Computed minimum direct gap, density and volume per atom across crystals of space group R-3m

The table lists the minimum direct gap, density and volume per atom of 15 crystals of space group R-3m, calculated with vdW-DF-cx in SIESTA. The mean atomic mass column follows directly from each formula and was not calculated.

```
crystal      minimum direct gap (eV)  mean atomic mass (u)  density (g/cm³)  volume per atom (Å³)
HfSnO4                          2.58                    60             8.99                 11.12
Pb2TeS                          0.62                   144             7.93                 30.05
GeBi2Te4                        0.57                   143             7.31                 32.50
AgBiS2                          1.10                    95             7.23                 21.88
Pb4Sb2Te2S5                     0.26                   114             6.82                 27.86
LiBiSe2                         1.00                    93             6.44                 24.10
Li2TaCo3O8                      0.78                    36             6.11                  9.70
Ge2TeSe                         0.34                    88             5.92                 24.69
ScGaN2                          2.78                    36             5.64                 10.51
Li2NbCo3O8                      0.70                    29             5.05                  9.66
Li2VCo3O8                       0.26                    26             4.77                  9.19
ZrNCl                           2.08                    47             4.55                 17.11
Sr2HN                           1.85                    48             4.06                 19.43
Na4HgP2                         1.12                    51             3.22                 26.09
KNaF2                           6.18                    25             2.58                 16.10
```

The volume per atom and the mean atomic mass broadly move together: crystals with a larger volume per atom generally have a higher mean atomic mass. For Na4HgP2 and AgBiS2 the order is different: Na4HgP2 has the larger volume per atom (26.09 Å³ versus 21.88 Å³), while its mean atomic mass (51 u) is lower than that of AgBiS2 (95 u).